The distance to the site's neighbours, change in volume per atom and density of states near the Fermi level shown here for 11 point defects in crystals that contain zirconium are calculated values. The unnamed code was used, with PBEsol as the method.

```
crystal      crystal structure                      defect  mean distance to neighbours (Å)  change in volume (%)  DOS within 0.4 eV of the Fermi level (states/eV per atom)
Zr4Ta3VC4N4               P3m1   W-doped, cell of 32 atoms                             2.18                  −0.7                                                      0.608
ZrTiF6                   Fm-3m  Sc-doped, cell of 32 atoms                             2.02                  −1.8                                                      0.477
ZrTi5CrN7                 I4mm                      10% Fe                             2.09                  −1.0                                                      0.462
Zr2W2C3                    R3m  Fe-doped, cell of 28 atoms                             2.02                  −0.7                                                      0.401
Zr2Ti3N5                  R-3m  Ta-doped, cell of 40 atoms                             2.19                  −0.7                                                      0.373
ZrTiN2                    P2/m                    12.5% Hf                             2.25                  −0.2                                                      0.369
ZrNi3                 P6_3/mmc                    16.7% Hf                             2.64                  −0.2                                                      0.346
ZrHfTiN3                  P3m1                    11.1% Sc                             2.24                  −0.3                                                      0.327
Zr2HfN3                  P-3m1                      25% Na                             2.33                   0.2                                                      0.291
ZrAl3                   I4/mmm  Pb-doped, cell of 40 atoms                             2.97                   1.4                                                      0.278
ZrHf7CN7                    Cm  Cl-doped, cell of 32 atoms                             2.45                   2.8                                                      0.251
```

When the crystals are compared by change in volume per atom, those with the larger values are mostly found to have a lower density of states near the Fermi level. An exception is found for W-doped Zr4Ta3VC4N4 and ZrTi5CrN7 with 10% Fe: the change in volume per atom of W-doped Zr4Ta3VC4N4 is larger (−0.7 % against −1.0 %), yet its density of states near the Fermi level is higher (0.608 states/eV per atom against 0.462 states/eV per atom). The 3 crystals that contain hafnium have a mean density of states near the Fermi level of 0.290 states/eV per atom, the others one of 0.414 states/eV per atom. Among the listed crystals, the density of states near the Fermi level is highest for W-doped Zr4Ta3VC4N4, at 0.608 states/eV per atom, and lowest for Cl-doped ZrHf7CN7, at 0.251 states/eV per atom.